## Density and volume per atom of crystals that contain lithium

Listed below are the density and volume per atom of 10 crystals that contain lithium. All values were calculated with AM05 using SIESTA 5.4.2.

| crystal | density (g/cm³) | volume per atom (Å³) |
|---|---|---|
| Li3Cu2SbO6 (C2/m) | 5.117 | 9.89 |
| LiNbO3 (R3c) | 4.592 | 10.69 |
| LiInO2 (I4_1/amd) | 5.685 | 11.23 |
| Li2VBiO6 (R3) | 5.433 | 11.30 |
| Li2SiN2 (I4/mmm) | 1.621 | 14.34 |
| Li2NbSbO6 (Amm2) | 3.675 | 14.66 |
| Li2AuGe (F-43m) | 7.997 | 14.72 |
| LiMgGa2Ge2 (P3m1) | 4.797 | 18.23 |
| LiInSi (half-Heusler) | 4.120 | 20.13 |
| LiBi (P4/mmm) | 7.590 | 23.62 |

A density of 7.997 g/cm³ is calculated for Li2AuGe, the highest value in the table. The lowest, 1.621 g/cm³, belongs to Li2SiN2. No systematic connection between the volume per atom and the density can be made out from the values listed. The density equals the mean atomic mass over the volume per atom, converted to g/cm³ by a factor of 1.6605 when the mass is given in u and the volume in Å³.